Calculation of volume per atom, maximum atomic spin moment and band gap on the k-point mesh for crystals that contain titanium

The volume per atom, maximum atomic spin moment and band gap on the k-point mesh of 8 crystals that contain titanium were obtained from PBE+U calculations performed with VASP 6.6.1 and are collected in the table. A gap below 0.1 eV counts as zero.

\begin{tabular}{lrrrr}
\hline
crystal & structure & volume per atom (Å³) & max. spin moment of an atom (μB) & gap on the k-point mesh (eV) \\
\hline
Cs2TiNi3F12 & R-3m & 16.2 & 1.84 & 2.39 \\
K6TiCrO7 & Pc & 19.6 & 1.95 & 2.32 \\
K6TiV2F18 & P-3m1 & 18.2 & 0.98 & 2.02 \\
NaTi2FeF11 & C2/m & 13.4 & 3.79 & 1.71 \\
Na4Ti3Cr2O12 & P1 & 11.4 & 2.25 & 1.06 \\
Ca2TiCrO6 & I4/mmm & 11.4 & 1.96 & 0.32 \\
TiMn3P4O16 & Pm & 12.5 & 4.60 & 0.19 \\
TiCr2O6 & P4\_2/mnm & 10.2 & 2.39 & 0.00 \\
\hline
\end{tabular}

A larger band gap on the k-point mesh is, in most cases, accompanied by a larger volume per atom. Na4Ti3Cr2O12 goes against this: its band gap on the k-point mesh is larger than that of TiMn3P4O16 (1.06 eV against 0.19 eV), yet its volume per atom is smaller (11.4 Å³ against 12.5 Å³). Of all entries, K6TiCrO7 has the largest volume per atom and TiCr2O6 the smallest, with 19.6 Å³ and 10.2 Å³ respectively.